**Crystals of space group Fmm2 that contain copper: formation energy, maximum zone-centre phonon frequency without LO shift, minimum optical phonon frequency and mean nearest-neighbour distance**

This page lists the formation energy, maximum zone-centre phonon frequency without LO shift, minimum optical phonon frequency and mean nearest-neighbour distance of 10 crystals of space group Fmm2 that contain copper. I calculated all values with PET-OMat-S in UPET 0.3.1.

<table>
<tr><th>crystal</th><th>formation energy (eV/atom)</th><th>max. phonon at Γ, no LO shift (cm⁻¹)</th><th>min. optical phonon at Γ (cm⁻¹)</th><th>mean nearest-neighbour distance (Å)</th></tr>
<tr><td>NiCuRu</td><td>0.2911</td><td>245.93</td><td>-119.62</td><td>2.4842</td></tr>
<tr><td>NiCuIr</td><td>0.1906</td><td>249.85</td><td>-93.43</td><td>2.4839</td></tr>
<tr><td>NiCuRh</td><td>0.1634</td><td>247.64</td><td>-91.99</td><td>2.4797</td></tr>
<tr><td>CoNiCu</td><td>0.1236</td><td>257.64</td><td>-109.47</td><td>2.4173</td></tr>
<tr><td>Al3InCu2</td><td>-0.0551</td><td>272.95</td><td>94.93</td><td>2.5942</td></tr>
<tr><td>Al3Cu2Ag</td><td>-0.0806</td><td>316.38</td><td>83.36</td><td>2.5363</td></tr>
<tr><td>Al3NiCu2</td><td>-0.1613</td><td>373.04</td><td>58.46</td><td>2.4242</td></tr>
<tr><td>Cu2SnP2Cl2</td><td>-0.2781</td><td>432.66</td><td>-25.29</td><td>2.3413</td></tr>
<tr><td>Al3Cu2Ir</td><td>-0.2782</td><td>392.13</td><td>72.91</td><td>2.4385</td></tr>
<tr><td>Cu2SiP2Cl2</td><td>-0.3065</td><td>550.55</td><td>10.21</td><td>2.1526</td></tr>
</table>

Formation energy ranges from -0.3065 eV/atom for Cu2SiP2Cl2 up to 0.2911 eV/atom for NiCuRu. I see a general tendency for a higher formation energy to go with a lower maximum zone-centre phonon frequency without LO shift. One case against the trend: for NiCuIr the formation energy is 0.1906 eV/atom and the maximum zone-centre phonon frequency without LO shift is 249.85 cm⁻¹, for NiCuRh the formation energy is 0.1634 eV/atom and the maximum zone-centre phonon frequency without LO shift is 247.64 cm⁻¹. The higher formation energy here comes with the higher maximum zone-centre phonon frequency without LO shift. The 5 crystals that contain nickel have a mean formation energy of 0.1215 eV/atom. The others average -0.1997 eV/atom.

The table gives imaginary phonon frequencies with a minus sign. I take any such value to mean that the structure is not stable in this form.